I used VASP with PBE to calculate the band gap, shear modulus and bulk modulus of the 6 crystals of space group Pmn2_1 in this table. PBE usually underestimates band gaps compared with measurement.

<table>
<tr><th>crystal</th><th>band gap (eV)</th><th>shear modulus (GPa)</th><th>bulk modulus (GPa)</th></tr>
<tr><td>Al2SbAs</td><td>0.935</td><td>33.6</td><td>57.0</td></tr>
<tr><td>Al3AsP2</td><td>1.308</td><td>44.6</td><td>77.3</td></tr>
<tr><td>AlHO2</td><td>5.687</td><td>133.1</td><td>153.2</td></tr>
<tr><td>NiPdSi2</td><td>0.000</td><td>64.7</td><td>156.8</td></tr>
<tr><td>ZrPtSi2</td><td>0.000</td><td>50.4</td><td>159.2</td></tr>
<tr><td>Ti2PdPtSi2</td><td>0.000</td><td>92.0</td><td>177.5</td></tr>
</table>

Among the entries, 3 crystals contain silicon. Their mean band gap is 0.000 eV, while the others average 2.643 eV. On the whole, the bulk modulus is lower where the band gap is larger. An exception is AlHO2: its band gap is larger than that of Al2SbAs (5.687 eV against 0.935 eV), yet its bulk modulus is higher (153.2 GPa against 57.0 GPa).